### Crystals of space group R32: elastic constant C13 and shear modulus

This table gathers the elastic constant C13 and shear modulus of 16 crystals of space group R32, all computed at the SevenNet-0 level with SevenNet.

```
crystal      C13 (GPa)  shear modulus (GPa)
RbZn2BCl2O3       15.0                10.47
RbZn2BBr2O3       15.3                10.87
Ba3Cd3SiGe2       25.2                14.89
Ba3Cu3SiGe2       29.6                16.56
CdSnS3            46.2                14.14
Zr3Mn3Bi2         49.4                33.33
MgGeO3            90.8                86.24
ZnSiO3            92.1                67.40
Ti3Nb3Bi2         99.3                27.49
CdSnO3           100.6                44.60
ScInO3           111.0                59.67
Al2GaInO6        119.8                74.74
Co5Pd            125.4                47.99
ScGaO3           127.2                76.39
TiAlO3           134.2                96.08
Co2Ru3Mo3        233.3                63.68
```

Crystals with a higher elastic constant C13 tend, on the whole, to have a higher shear modulus as well. The trend fails for Co5Pd against MgGeO3: Co5Pd leads in elastic constant C13 (125.4 GPa against 90.8 GPa), but its shear modulus is lower (47.99 GPa against 86.24 GPa). The spread in elastic constant C13 is bounded by RbZn2BCl2O3, at 15.0 GPa, and Co2Ru3Mo3, at 233.3 GPa. It should be kept in mind that such calculations say nothing about whether every one of these crystals can be synthesised. Some are known only as theoretical structures.